Product of resistivity and mean free path and Drude plasma energy across crystals of two elements

We ran revPBE calculations in FLEUR MaX-R8.1 on 14 crystals of two elements, and the table shows the resulting product of resistivity and mean free path and Drude plasma energy. These calculations start from structures that had already been relaxed with PBEsol. Note on the columns: the mean atomic mass follows from the formula alone and does not depend on the calculations.

```
crystal  structure  resistivity × mean free path (×10⁻¹⁶ Ω m²)  Drude plasma energy (eV)  mean atomic mass (u)
SnAs     rock salt                                       9.320                       8.8                  96.8
TiMo     CsCl type                                       3.646                       8.6                  71.9
AlAg        P4/mmm                                       8.214                       8.3                  67.4
MgPd     CsCl type                                       8.120                       7.6                  65.4
AlNi     CsCl type                                       7.281                       7.2                  42.8
CuPd     CsCl type                                       8.784                       6.0                  85.0
LaAg     CsCl type                                      10.219                       5.2                 123.4
ScAg     CsCl type                                      10.267                       5.0                  76.4
TiRu     CsCl type                                      14.575                       5.0                  74.5
AlRh     CsCl type                                      16.940                       4.9                  64.9
TiAl       WC type                                       7.813                       4.7                  37.4
TiOs     CsCl type                                      18.465                       4.6                 119.0
YRh      CsCl type                                      14.377                       4.4                  95.9
YAs      rock salt                                      59.543                       2.4                  81.9
```

The product of resistivity and mean free path and the Drude plasma energy broadly move in opposite directions here, with a larger product of resistivity and mean free path typically paired with a lower Drude plasma energy. SnAs and AlNi break the pattern: SnAs has the larger product of resistivity and mean free path of the two (9.320 ×10⁻¹⁶ Ω m² versus 7.281 ×10⁻¹⁶ Ω m²), and still its Drude plasma energy (8.8 eV) is higher than that of AlNi (7.2 eV). Looking at the product of resistivity and mean free path, the values span from 3.646 ×10⁻¹⁶ Ω m² for TiMo to 59.543 ×10⁻¹⁶ Ω m² for YAs.